We calculated the substitution energy, maximum gap near the Fermi level and change in volume per atom of 11 point defects in crystals that contain cadmium with PBEsol in VASP. The results are collected in the table.

```
crystal      crystal structure                      defect  substitution energy (eV)  max. gap near the Fermi level (eV)  change in volume (%)
Ti2CdSnO6                   R3   V-doped, cell of 40 atoms                      -1.0                                 0.8                -2.999
ZnCdSiGeO6                  R3  Ga-doped, cell of 40 atoms                       0.4                                 2.2                -0.264
LiCd5O3F5                  R3m  Ga-doped, cell of 28 atoms                      -1.6                                 0.4                -3.684
Zn2CdSeS2                 P3m1  In-doped, cell of 24 atoms                       1.2                                 0.8                 3.672
ZnCd2Te2Se                P3m1   S-doped, cell of 24 atoms                       0.0                                 0.3                -1.032
Mg3CdO4                   Amm2  Ag-doped, cell of 32 atoms                       2.7                                 1.1                -0.435
In2CdSe4                 P-42m  Cl-doped, cell of 28 atoms                       0.3                                 0.8                 1.498
CdGeP2                   I-42d  Au-doped, cell of 32 atoms                       0.7                                 0.6                -1.018
CdCu2SiSe4                 I-4  Bi-doped, cell of 32 atoms                       2.2                                 0.5                 2.406
MgCd5Te3Se3               P3m1   S-doped, cell of 36 atoms                      -0.7                                 0.2                -1.914
CdS                   wurtzite  Ga-doped, cell of 36 atoms                       0.7                                 1.0                -0.314
```

Of the crystals listed, Ag-doped Mg3CdO4 has the highest substitution energy (2.7 eV) and Ga-doped LiCd5O3F5 the lowest (-1.6 eV). As a tendency, the substitution energy is higher for the crystals with a larger change in volume per atom. Cl-doped In2CdSe4 does not follow this tendency: its change in volume per atom is larger than that of Ag-doped Mg3CdO4 (1.498 % compared with -0.435 %), yet its substitution energy is lower (0.3 eV compared with 2.7 eV). Only neutral defects are considered, and their energies assume exchange of atoms with the pure elements.